### Results for crystals that contain arsenic: band gaps

VASP calculations at the G0W0@PBE level provide the band gaps listed here for 20 crystals that contain arsenic. The crystal structures had been relaxed with PBE before these calculations. Unlike the other columns, the mean atomic mass comes directly from the formula.

\begin{tabular}{lrrr}
\hline
crystal & structure & band gap (eV) & mean atomic mass (u) \\
\hline
Al4As3P & R3m & 2.10 & 45.5 \\
BaNbAsO6 & P312 & 3.74 & 44.6 \\
Ga4SbAsP2 & Pmm2 & 0.94 & 67.2 \\
AlGa3As3P & Amm2 & 1.43 & 61.5 \\
Be2SiGeAs4 & I-4 & 1.15 & 52.3 \\
Al2Ga4As3P3 & Cm & 1.73 & 54.2 \\
LiAlAs2O7 & C2 & 5.70 & 26.9 \\
Al4Sb2AsP & Pm & 1.28 & 57.2 \\
TaAsO4 & Cmmm & 1.57 & 53.3 \\
NbPbAsO6 & P312 & 2.78 & 52.3 \\
Ga3BAs4 & P-43m & 0.86 & 65.0 \\
Li2TaAsO6 & P4/m & 2.27 & 36.6 \\
Al2GaAs2P & P3m1 & 1.87 & 50.8 \\
Ti2Co2SbAs & P-4m2 & 1.39 & 68.4 \\
Al2Ga2AsP3 & Cm & 2.06 & 45.2 \\
Al2AsP & Pmc2\_1 & 2.40 & 40.0 \\
Zr4Co4Sb3As & P-43m & 1.24 & 86.7 \\
Al4SbAsP2 & P-42m & 1.13 & 45.8 \\
KHfAsCl2 & P-6m2 & 1.72 & 72.7 \\
ScAs & zinc blende & 2.36 & 59.9 \\
\hline
\end{tabular}

- Band gap ranges from 0.86 eV for Ga3BAs4 to 5.70 eV for LiAlAs2O7.
- Where the mean atomic mass is higher, the band gap tends to be smaller.
- Not every pair follows this. For KHfAsCl2, the mean atomic mass is higher than for Al4SbAsP2 (72.7 u against 45.8 u), but the band gap is larger (1.72 eV against 1.13 eV).
- NbPbAsO6 and Al2Ga2AsP3 also run against the trend. With 52.3 u against 45.2 u, NbPbAsO6 has the higher mean atomic mass, but its band gap of 2.78 eV is larger than the 2.06 eV found for Al2Ga2AsP3.
- Band gap averages 3.21 eV among the 5 crystals that contain oxygen and 1.58 eV among the others.